**Results for crystals that contain bromine: density, mean nearest-neighbour distance and formation energy**

The density, mean nearest-neighbour distance and formation energy of 11 crystals that contain bromine are listed below. They were computed with Quantum ESPRESSO, using PBEsol.

```
crystal              density (g/cm³)  mean nearest-neighbour distance (Å)  formation energy (eV/atom)
SrBrF (P4/nmm)                 4.870                                 2.72                     −3.1889
Li5Br4F (I4/mmm)               3.243                                 2.38                     −1.7766
Y2PBrCl2 (Pmmm)                3.702                                 2.71                     −1.7335
K4Br2O (I4/mmm)                2.600                                 2.75                     −1.5392
Rb2TaBr6 (Fm-3m)               4.848                                 2.80                     −1.4514
NaAgBrF (R3m)                  5.060                                 2.52                     −1.3695
CsRbInAgBr6 (F-43m)            4.740                                 2.93                     −1.2723
In2IBr (C2/m)                  5.571                                 3.11                     −0.6677
In2IBr (Amm2)                  5.555                                 3.09                     −0.6579
Cu4IBr3 (P-43m)                5.621                                 2.45                     −0.3052
In2PBr (Pmn2_1)                5.329                                 2.63                     −0.2601
```

The formation energy is highest for In2PBr, with −0.2601 eV/atom. It is lowest for SrBrF, with −3.1889 eV/atom. Crystals with a higher formation energy mostly have a higher density as well. There are exceptions.

The tendency fails for K4Br2O and SrBrF. Of the two, K4Br2O has the higher formation energy, with −1.5392 eV/atom against −3.1889 eV/atom. But the density of K4Br2O is lower: 2.600 g/cm³ against 4.870 g/cm³. The formation energy averages −2.1117 eV/atom over the 3 crystals that contain fluorine. Over the rest it averages −0.9859 eV/atom.